For 12 crystals of space group I-4m2, we compute the formation energy, mean nearest-neighbour distance and density with LDA, using VASP 6.6.1, and collect the results in the table below. Unlike the other columns, the mean atomic mass is not a calculated result but follows from the formula.

| crystal | formation energy (eV/atom) | mean nearest-neighbour distance (Å) | mean atomic mass (u) | density (g/cm³) |
|---|---|---|---|---|
| YScAl2N4 | -1.67 | 2.02 | 30.48 | 4.76 |
| LaGa3Pd | -0.74 | 2.64 | 90.90 | 8.10 |
| ZrGeO4 | -2.84 | 1.92 | 37.98 | 5.17 |
| Al2InSb2As | -0.18 | 2.60 | 81.20 | 4.81 |
| Al2BAsN2 | -0.59 | 1.89 | 27.95 | 3.96 |
| GeBi2Te2Se2 | -0.12 | 2.86 | 129.10 | 7.54 |
| Zn4CdS5 | -0.84 | 2.32 | 53.42 | 4.51 |
| CaMoS2Cl | -1.22 | 2.43 | 47.12 | 3.44 |
| AlIn2Sb3 | -0.10 | 2.73 | 103.65 | 5.39 |
| Zn4CdSe5 | -0.63 | 2.44 | 76.88 | 5.61 |
| In2BBi2P | 0.36 | 2.49 | 114.90 | 7.07 |
| Zn4CdTe5 | -0.38 | 2.62 | 101.19 | 5.95 |

Crystals with a higher mean atomic mass tend to have a larger mean nearest-neighbour distance as well. In2BBi2P does not follow this trend. Its mean atomic mass is higher than that of LaGa3Pd (114.90 u against 90.90 u), but its mean nearest-neighbour distance is smaller (2.49 Å against 2.64 Å). The mean nearest-neighbour distance climbs steadily through the series Zn4CdS5 2.32 Å, Zn4CdSe5 2.44 Å, Zn4CdTe5 2.62 Å, in which one element moves down its group. GeBi2Te2Se2 has the largest mean nearest-neighbour distance in the table (2.86 Å), and Al2BAsN2 has the smallest mean nearest-neighbour distance (1.89 Å).

The densities may be slightly too high, since LDA usually gives volumes a little smaller than measured.